**Crystals that contain cadmium: minimum direct gaps**

With HSE06@PBE in GPAW 26.7.0, the minimum direct gaps were calculated for 17 crystals that contain cadmium. The table collects the results. The geometries come from an earlier relaxation with PBEsol. No calculation is needed for the mean atomic mass, which follows from the formula alone.

| crystal | minimum direct gap (eV) | mean atomic mass (u) |
|---|---|---|
| Sr3CdF8 (C2/m) | 7.160 | 43.94 |
| CdCN2 (R-3m) | 3.595 | 38.11 |
| Mg2ZnCdS4 (Pm) | 3.138 | 44.33 |
| Ga2CdO4 (R3m) | 3.061 | 45.12 |
| Zn3CdS4 (P-43m) | 2.925 | 54.60 |
| Ba3CdSn4O12 (Pmm2) | 2.596 | 59.56 |
| MgCdSe2 (I-42d) | 2.444 | 73.66 |
| Zn2CdSeS2 (I-4m2) | 2.373 | 64.38 |
| Mg2ZnCdSe4 (Pm) | 2.356 | 67.79 |
| ZnCd3S4 (Cm) | 2.292 | 66.36 |
| Mg2Cd2Te3Se (C2) | 2.207 | 91.90 |
| Mg3Cd4Te6Se (Cm) | 2.017 | 97.65 |
| In2CdSe4 (P-42m) | 1.701 | 93.99 |
| Zn2CdTe2Se (I-4m2) | 1.673 | 96.22 |
| SrCd2P2 (P-3m1) | 1.573 | 74.88 |
| Cd6HgPbSe8 (Pm) | 1.534 | 107.13 |
| ZnCdHgTe3 (Imm2) | 1.054 | 126.86 |

- Of all entries, Sr3CdF8 has the largest minimum direct gap (7.160 eV) and ZnCdHgTe3 the smallest (1.054 eV).
- A larger minimum direct gap usually comes with a lower mean atomic mass in this table, with some exceptions.
- Not every pair follows this. Mg3Cd4Te6Se has a larger minimum direct gap than SrCd2P2, 2.017 eV against 1.573 eV, yet its mean atomic mass is higher: 97.65 u against 74.88 u.

Whether every crystal listed here can actually be made is not something these calculations show, and some are known only on paper.